The following table contains volume per atom, density and minimum direct gap for 13 crystals that contain gallium. The values were calculated with GPAW 26.7.0 at the PBEsol+D3 level.

```
crystal    structure  volume per atom (Å³)  density (g/cm³)  minimum direct gap (eV)
GaAlSb2       Pmn2_1                28.436            4.967                    0.824
GaAlSb2        P-4m2                28.430            4.968                    0.608
GaIn5Se5S       P3m1                26.608            5.569                    0.283
Ga3InSe4        P3m1                24.616            5.396                    0.516
GaIn2AsP2       Imm2                24.046            5.021                    0.611
GaIn2P3        I-4m2                23.248            4.670                    0.861
GaInP2         P-4m2                22.493            4.549                    0.985
Ga2SeS        P6_3mc                22.385            4.645                    1.147
Ga2AsP            Cm                21.436            4.751                    0.943
GaBiS3           R3c                21.430            5.810                    0.986
GaS         P6_3/mmc                21.037            4.017                    1.591
Ga4AsP3        P-43m                20.859            4.446                    1.198
AlGa3P4         P3m1                20.311            3.679                    1.470
```

Of all entries, the minimum direct gap is largest for GaS (1.591 eV) and smallest for GaIn5Se5S (0.283 eV). The volume per atom is mostly smaller where the minimum direct gap is larger. This tendency is not followed by GaAlSb2 (Pmn2_1) and Ga3InSe4. Although GaAlSb2 (Pmn2_1) has the larger minimum direct gap (0.824 eV against 0.516 eV), its volume per atom is larger (28.436 Å³ against 24.616 Å³). A mean minimum direct gap of 0.651 eV is found for the 5 crystals that contain indium, compared with 1.096 eV for the remainder.